# Bulk modulus and effective hole mass across crystals of three elements

Below you'll find bulk modulus and effective hole mass for 9 crystals of three elements. These are calculated values (PBEsol, run in CP2K 2026.2).

```
crystal         structure  bulk modulus (GPa)  hole mass (mₑ)
KLi2Sb            Heusler                  25            0.20
CaLiH3   cubic perovskite                  51            0.26
Tl3IBr2             P-6m2                  19            0.32
LaTeF              P4/nmm                  75            0.35
CaMgTe4            P2_1/c                  37            0.37
Ca4S3O              Pm-3m                  66            0.69
VFeSb        half-Heusler                 172            1.09
TiSiC2                R3m                 191            1.38
AlIn3O6                R3                 173            2.91
```

- Of all the crystals listed, TiSiC2 has the highest bulk modulus and Tl3IBr2 the lowest bulk modulus: 191 GPa and 19 GPa, respectively.
- As a rule, a higher bulk modulus goes along with a larger effective hole mass in this table, though it doesn't hold for every pair.
- One exception is KLi2Sb compared with Tl3IBr2: the bulk modulus of KLi2Sb is higher (25 GPa against 19 GPa), but its effective hole mass is smaller, at 0.20 mₑ against 0.32 mₑ.
- With 172 GPa and 173 GPa, VFeSb and AlIn3O6 are almost level in bulk modulus. Their effective hole mass is another matter: 1.09 mₑ against 2.91 mₑ.